### Calculated minimum optical phonon frequency, elastic constant C44, elastic constant C33 and formation energy of crystals of space group P3m1

Here we look at 11 crystals of space group P3m1. Their minimum optical phonon frequency, elastic constant C44, elastic constant C33 and formation energy, as listed below, are results of calculations with SevenNet-l3i5, performed in SevenNet.

| crystal | min. optical phonon at Γ (cm⁻¹) | C44 (GPa) | C33 (GPa) | formation energy (eV/atom) |
|---|---|---|---|---|
| Ni3Se2S | 17.0 | 10.1 | 80 | -0.2795 |
| MgHg2SeS2 | 25.6 | 12.9 | 73 | -0.5365 |
| Cu2AgSn2 | 53.6 | 13.0 | 119 | 0.0350 |
| MgZn2CdTe4 | 27.2 | 13.0 | 70 | -0.5621 |
| LiBS2 | 138.0 | 15.7 | 138 | -0.5247 |
| NaLiO2 | 47.7 | 18.4 | 84 | -1.1619 |
| CaZnCdO3 | 33.9 | 19.5 | 134 | -1.6980 |
| LuScBi2O6 | 43.6 | 56.5 | 153 | -2.2617 |
| Al5NiPt4 | 53.5 | 58.9 | 250 | -0.7408 |
| ZrHfVN3 | 100.3 | 113.3 | 314 | -1.4681 |
| Ta2WCN2 | 95.4 | 154.2 | 675 | -0.5874 |

- In most cases, a crystal whose elastic constant C33 is higher also has a minimum optical phonon frequency that is higher.
- The trend does not hold for LuScBi2O6 and Cu2AgSn2. Although the elastic constant C33 of LuScBi2O6 is higher (153 GPa compared with 119 GPa), its minimum optical phonon frequency of 43.6 cm⁻¹ is lower than the 53.6 cm⁻¹ of Cu2AgSn2.
- Among these crystals, the minimum optical phonon frequency is highest for LiBS2 and lowest for Ni3Se2S, with values of 138.0 cm⁻¹ and 17.0 cm⁻¹ respectively.